We calculated the degree of spin polarisation near the Fermi level, density of states near the Fermi level and maximum atomic spin moment of 11 crystals that contain iron. The method was PBEsol, and the program was FLEUR. We did not relax the structures again. They had been relaxed with PBE before. Note one point about the mean atomic mass. It is taken from the formula, not calculated.

| crystal | structure | degree of spin polarisation (%) | DOS within 0.2 eV of the Fermi level (states/eV per atom) | mean atomic mass (u) | max. spin moment of an atom (μB) |
|---|---|---|---|---|---|
| Fe2PdPt | Pmmm | 49 | 0.69 | 103.3 | 2.97 |
| Fe2Pd | Fmmm | 61 | 0.87 | 72.7 | 2.79 |
| MnFe4Ni3Pd2 | P4mm | 52 | 0.79 | 66.7 | 3.40 |
| Fe2Co2Ni3 | I4mm | 60 | 1.02 | 57.9 | 2.56 |
| FeNi | P4mm | 46 | 0.79 | 57.3 | 2.67 |
| MnFeNi2 | P4/mmm | 37 | 0.80 | 57.0 | 3.29 |
| MnFe2 | CdI2 type | 53 | 1.28 | 55.5 | 2.10 |
| Fe3Ni3Si2 | Pmmm | 56 | 0.66 | 50.0 | 2.13 |
| TiFe2BiO6 | R3 | 20 | 0.79 | 46.5 | 3.55 |
| FeCoB2 | P2_1/m | 66 | 0.67 | 34.1 | 1.05 |
| LiFeH4 | Cmmm | 86 | 0.44 | 11.1 | 1.68 |

The table shows a trend. When the maximum atomic spin moment is larger, the degree of spin polarisation near the Fermi level is mostly lower. Compare Fe2Pd and MnFe2: maximum atomic spin moment 2.79 μB and 2.10 μB, degree of spin polarisation near the Fermi level 61 % and 53 %. Here the crystal with the larger maximum atomic spin moment has the higher degree of spin polarisation near the Fermi level, against the trend.